**Calculated outward shift of the neighbours, defect formation energy and maximum shift of a host atom of point defects in crystals that contain nitrogen**

For 16 point defects in crystals that contain nitrogen, we calculated the outward shift of the neighbours, defect formation energy and maximum shift of a host atom with PET-OMAD-S, using UPET. The results are collected in the table below.

| crystal | crystal structure | defect | mean outward shift of neighbours (Å) | defect formation energy (eV) | max. shift of a host atom (Å) |
|---|---|---|---|---|---|
| YSc2N3 | P-3m1 | Y-on-Sc antisite, cell of 24 atoms | 0.06 | 0.7 | 0.06 |
| Hf3TiC2N2 | P4mm | N vacancy (next to 2 Hf and 4 Ti), cell of 31 atoms | 0.10 | 3.2 | 0.15 |
| Sc3AlN4 | C2/m | Sc vacancy (site 2 of 3), cell of 47 atoms | 0.11 | 9.0 | 0.14 |
| Zr3Hf2N5 | C2/m | Zr vacancy (site 1 of 2), cell of 29 atoms | 0.07 | 2.9 | 0.09 |
| ScN | rock salt | N vacancy, cell of 53 atoms | 0.09 | -0.5 | 0.09 |
| HfTaCN | R3m | Ta vacancy, cell of 27 atoms | 0.07 | 3.1 | 0.12 |
| TaNb2CN2 | P3m1 | Ta-on-Nb antisite (next to 6 N), cell of 24 atoms | -0.01 | -0.1 | 0.02 |
| TiNb2CN2 | P-3m1 | Ti vacancy, cell of 23 atoms | 0.08 | 3.1 | 0.09 |
| Al3GaSbN3 | – | Sb vacancy, sheet, cell of 31 atoms | 0.05 | 0.4 | 0.35 |
| HfTi3CN | Amm2 | C-on-N antisite, cell of 24 atoms | 0.02 | 2.3 | 0.03 |
| TaNb4N5 | P-6m2 | N vacancy (site 2 of 3), cell of 39 atoms | 0.01 | 3.7 | 0.02 |
| Ti2CN | Pmmn | C-on-N antisite, cell of 32 atoms | -0.01 | 2.1 | 0.02 |
| ZrHf4N5 | I4/m | N vacancy (next to 4 Hf and 2 Zr), cell of 29 atoms | 0.02 | 3.2 | 0.03 |
| TaNbN2 | P-3m1 | Ta vacancy, cell of 35 atoms | 0.07 | 2.2 | 0.15 |
| Nb2N | P-31m | N vacancy (site 1 of 2), cell of 26 atoms | 0.01 | 0.4 | 0.02 |
| Ga6As3P2N | Cm | P-on-As antisite (site 1 of 3), cell of 36 atoms | -0.07 | -0.3 | 0.07 |

The outward shift of the neighbours ranges from -0.07 Å for the P-on-As antisite in Ga6As3P2N to 0.11 Å for the Sc vacancy in Sc3AlN4. The outward shift of the neighbours and the maximum shift of a host atom broadly follow each other in this table: where one is larger, the other is mostly larger. Against the tendency, the maximum shift of a host atom of the N vacancy in ScN is smaller than that of the Sb vacancy in Al3GaSbN3 (0.09 Å against 0.35 Å), even though the N vacancy in ScN has the larger outward shift of the neighbours (0.09 Å against 0.05 Å). Splitting the table helps here: 3 crystals contain scandium, with a mean outward shift of the neighbours of 0.09 Å, while the other crystals average 0.03 Å.

Keep in mind that these are neutral defects, and that their energies assume atoms are exchanged with the pure elements.